**Films with (11-20) faces: ionisation energy, electron affinity and minimum direct gap**

We calculated the ionisation energy, electron affinity and minimum direct gap of 10 films with (11-20) faces. The method was PBEsol. The program was VASP. The results are collected in the table below. Keep in mind how the structures were prepared. They were relaxed earlier with PBE.

\begin{tabular}{lrrrrr}
\hline
crystal & crystal structure & film & ionisation energy (eV) & electron affinity (eV) & minimum direct gap (eV) \\
\hline
Li2NbBiO6(11-20) & R-3 & 7.9 Å & 7.041 & 6.2 & 0.882 \\
BN(11-20) & wurtzite & 3.8 Å & 6.253 & 4.1 & 2.648 \\
AlN(11-20) & wurtzite & 11.0 Å & 5.850 & 2.9 & 2.914 \\
LiGaSe2(11-20) & R3m & 8.1 Å & 5.769 & 4.5 & 1.294 \\
Na3ICl2(11-20) & P-3m1 & 8.5 Å & 5.665 & 2.3 & 3.362 \\
ZnTe(11-20) & wurtzite & 6.5 Å & 5.524 & 3.5 & 2.133 \\
Al2AsP(11-20) & P3m1 & 11.9 Å & 5.503 & 4.0 & 1.612 \\
KYS2(11-20) & R-3m & 4.1 Å & 5.364 & 2.4 & 2.999 \\
YAl2InN4(11-20) & P3m1 & 8.5 Å & 4.432 & 3.1 & 1.301 \\
LaLuO3(11-20) & P3m1 & 7.5 Å & 4.224 & 1.3 & 3.149 \\
\hline
\end{tabular}

Which crystal has the highest ionisation energy? The answer is Li2NbBiO6(11-20), with 7.041 eV. The lowest ionisation energy is found for LaLuO3(11-20), with 4.224 eV. Now compare the electron affinity with the ionisation energy. Crystals with a larger electron affinity mostly have a higher ionisation energy as well. This is a tendency, not a strict rule. Not every crystal follows this trend. Compare Al2AsP(11-20) with AlN(11-20). Al2AsP(11-20) has the larger electron affinity of the two, 4.0 eV against 2.9 eV. Yet its ionisation energy is lower, 5.503 eV against 5.850 eV.